# Crystals that contain indium: mean nearest-neighbour distance and formation energy

The table lists mean nearest-neighbour distance and formation energy for 14 crystals that contain indium. All values were calculated with MACE-MPA-0 in MACE 0.3.16.

```json
[
  {"crystal": "In3Sn", "structure": "I4/mmm", "mean nearest-neighbour distance (Å)": 3.375, "formation energy (eV/atom)": 0.009},
  {"crystal": "GaIn3P4", "structure": "Cmmm", "mean nearest-neighbour distance (Å)": 2.642, "formation energy (eV/atom)": 0.002},
  {"crystal": "In5Ag", "structure": "P4/mmm", "mean nearest-neighbour distance (Å)": 3.178, "formation energy (eV/atom)": 0.000},
  {"crystal": "TiIn", "structure": "R-3m", "mean nearest-neighbour distance (Å)": 3.008, "formation energy (eV/atom)": -0.005},
  {"crystal": "In4Au", "structure": "Ccce", "mean nearest-neighbour distance (Å)": 2.887, "formation energy (eV/atom)": -0.123},
  {"crystal": "GaInSbP", "structure": "Pm", "mean nearest-neighbour distance (Å)": 2.550, "formation energy (eV/atom)": -0.166},
  {"crystal": "AlIn6As3P4", "structure": "R3m", "mean nearest-neighbour distance (Å)": 2.562, "formation energy (eV/atom)": -0.265},
  {"crystal": "YAlIn2N4", "structure": "Pmm2", "mean nearest-neighbour distance (Å)": 2.228, "formation energy (eV/atom)": -0.486},
  {"crystal": "Al3Ga2In3N8", "structure": "Pm", "mean nearest-neighbour distance (Å)": 1.951, "formation energy (eV/atom)": -0.611},
  {"crystal": "InCuH2O2", "structure": "P-4m2", "mean nearest-neighbour distance (Å)": 1.486, "formation energy (eV/atom)": -0.628},
  {"crystal": "Al5InSbN5", "structure": "P3m1", "mean nearest-neighbour distance (Å)": 1.993, "formation energy (eV/atom)": -0.884},
  {"crystal": "Al4Ga3InN8", "structure": "Cm", "mean nearest-neighbour distance (Å)": 1.927, "formation energy (eV/atom)": -0.895},
  {"crystal": "ScIn3O6", "structure": "R-3", "mean nearest-neighbour distance (Å)": 2.125, "formation energy (eV/atom)": -2.193},
  {"crystal": "ScInO3", "structure": "C2/m", "mean nearest-neighbour distance (Å)": 2.076, "formation energy (eV/atom)": -2.647}
]
```

Sorting by mean nearest-neighbour distance roughly sorts by formation energy too. The crystals with a larger mean nearest-neighbour distance mostly show a higher formation energy. ScInO3 goes against this trend. Its mean nearest-neighbour distance is larger than that of InCuH2O2, 2.076 Å against 1.486 Å. Yet its formation energy is lower, -2.647 eV/atom against -0.628 eV/atom.

Another departure involves ScIn3O6 and Al3Ga2In3N8. With 2.125 Å, ScIn3O6 exceeds the 1.951 Å of Al3Ga2In3N8 in mean nearest-neighbour distance. The formation energy of ScIn3O6 still does not follow. At -2.193 eV/atom, it is lower than the -0.611 eV/atom of Al3Ga2In3N8. A mean formation energy of -1.823 eV/atom holds for the 3 crystals that contain oxygen. The remaining ones average -0.311 eV/atom. No crystal here exceeds In3Sn in formation energy, at 0.009 eV/atom. None falls below ScInO3, at -2.647 eV/atom.